We calculated the mean nearest-neighbour distance, surface energy, electron affinity and band gap of 13 films with (11-20) faces with PBEsol, running the calculations in the unnamed plane-wave code. The table gathers the results.

| crystal | crystal structure | film | mean nearest-neighbour distance (Å) | surface energy (J/m²) | electron affinity (eV) | band gap (eV) |
|---|---|---|---|---|---|---|
| KBrO3(11-20) | R3m | 5.9 Å | 1.8778 | 0.16 | 2.13 | 4.52 |
| NaTaO3(11-20) | R3c | 11.0 Å | 1.9807 | 1.16 | 3.51 | 3.04 |
| MgO(11-20) | P6_3/mmc | 5.2 Å | 1.9811 | 1.25 | 2.35 | 3.03 |
| HfCdO3(11-20) | R3c | 11.0 Å | 2.0476 | 1.25 | 4.11 | 2.28 |
| Zn2Cd3Se2S3(11-20) | R3m | 8.1 Å | 2.3944 | 0.36 | 4.16 | 1.70 |
| HgCdTe2(11-20) | P3m1 | 6.9 Å | 2.7618 | 0.20 | 3.87 | 1.43 |
| Sr2ScBiO6(11-20) | R-3 | 5.8 Å | 2.0848 | 1.03 | 4.13 | 1.42 |
| ZnHgSeS(11-20) | R3m | 12.2 Å | 2.3705 | 0.31 | 4.72 | 0.93 |
| GaAlAs2(11-20) | R3m | 10.0 Å | 2.4371 | 0.77 | 4.46 | 0.68 |
| Y2ScGaN4(11-20) | R3m | 8.2 Å | 2.1310 | 2.10 | 2.55 | 0.63 |
| GeSnTe2(11-20) | R3m | 6.4 Å | 2.7606 | 0.42 | 4.28 | 0.34 |
| AlGa2BAs4(11-20) | P3m1 | 5.8 Å | 2.2872 | 0.59 | 4.90 | 0.19 |
| WMoSi2C4(11-20) | P3m1 | 4.6 Å | 1.8728 | 2.23 | 4.72 | 0.17 |

Start by finding the ends of the range. KBrO3(11-20) has the largest band gap in the table, 4.52 eV, and WMoSi2C4(11-20) has the smallest band gap, 0.17 eV. In this table, band gap and electron affinity tend to pull against each other, with a larger band gap in most cases pairing with a smaller electron affinity. Not every pair follows this rule. Zn2Cd3Se2S3(11-20) has a larger band gap than Y2ScGaN4(11-20) (1.70 eV against 0.63 eV), yet its electron affinity is larger: 4.16 eV against 2.55 eV. Compare NaTaO3(11-20) and MgO(11-20). Their band gap is almost identical (3.04 eV and 3.03 eV), while their electron affinity differs clearly (3.51 eV and 2.35 eV).